# Computed shear modulus, elastic constant C13 and elastic constant C12 for crystals of two elements

This table lists 17 crystals of two elements. For each one it gives the shear modulus, elastic constant C13 and elastic constant C12. All values were calculated with PBEsol in the unnamed plane-wave code.

```
crystal           shear modulus (GPa)  C13 (GPa)  C12 (GPa)
CdAs2 (I4_122)                     20         37         38
SiGe7 (P3m1)                       50         28         40
MgBe3 (P-6m2)                      75         27         46
NbAl5 (R-3c)                       87         59         52
Ti4Al3 (P6_3/m)                    67         78         69
Au2Pb (I4_1/amd)                   24         95         85
VCu3 (P4/mmm)                      61        142        110
In2O3 (R-3)                        60         74        120
TaAg4 (I4/m)                       40        135        124
RuMo (P4/mmm)                     134        244        128
Gd2O3 (R-3c)                       56         91        134
CrB2 (P6_3/mmc)                   249        128        135
Ta5Mo3 (P4/mmm)                    66        167        166
InMo3 (P4/mmm)                     76        150        169
V2Co (I4/mcm)                      71        148        192
VN (WC type)                      281        143        207
W5Ge3 (P6_3/mcm)                   86        157        224
```

The elastic constant C12 runs from 38 GPa for CdAs2 up to 224 GPa for W5Ge3. Now compare the elastic constant C12 with the elastic constant C13. A higher elastic constant C12 mostly comes with a higher elastic constant C13.

The trend isn't perfect. Compare VN with RuMo. Elastic constant C12: 207 GPa and 128 GPa. Elastic constant C13: 143 GPa and 244 GPa. So VN has the higher elastic constant C12, but its elastic constant C13 is lower. Split the table. The 3 crystals that contain vanadium have a mean elastic constant C12 of 170 GPa. The others have 109 GPa.